# Computed elastic constant C11, formation energy, maximum zone-centre phonon frequency without LO shift and bulk modulus of crystals that contain lead

Each row is one of 10 crystals that contain lead. The columns hold elastic constant C11, formation energy, maximum zone-centre phonon frequency without LO shift and bulk modulus. The values come from WC calculations run in SIESTA.

| crystal | C11 (GPa) | formation energy (eV/atom) | max. phonon at Γ, no LO shift (cm⁻¹) | bulk modulus (GPa) |
|---|---|---|---|---|
| Sr2TiPbO6 (Fm-3m) | 296 | -2.613 | 803.3 | 153 |
| Sr2ZrPbO6 (P4/mmm) | 242 | -2.559 | 783.7 | 141 |
| PbTe (rock salt) | 132 | -0.405 | 52.1 | 47 |
| ZnPbS2 (R-3m) | 115 | -0.665 | 278.6 | 85 |
| CaPbF4 (R-3m) | 115 | -3.370 | 330.5 | 86 |
| GePb2C (R3m) | 80 | 1.045 | 435.4 | 53 |
| CdPb2Te3 (P-3m1) | 75 | -0.345 | 120.2 | 48 |
| CsPbBr2Cl (P4/mmm) | 57 | -1.583 | 155.1 | 24 |
| Zn3PbTe4 (P-43m) | 57 | -0.153 | 183.3 | 45 |
| Hg3PbTe4 (P-43m) | 56 | -0.106 | 141.7 | 47 |

The elastic constant C11 ranges from 56 GPa for Hg3PbTe4 to 296 GPa for Sr2TiPbO6. Where the elastic constant C11 is higher, the bulk modulus is usually higher too. PbTe and GePb2C are one exception to this. The elastic constant C11 of PbTe is higher (132 GPa against 80 GPa). Its bulk modulus is lower (47 GPa against 53 GPa). The mean elastic constant C11 is 80 GPa for the 4 crystals that contain tellurium. For the remaining crystals it is 151 GPa.

Some crystals in this set exist only on paper. Calculations of this kind cannot tell which ones can be made.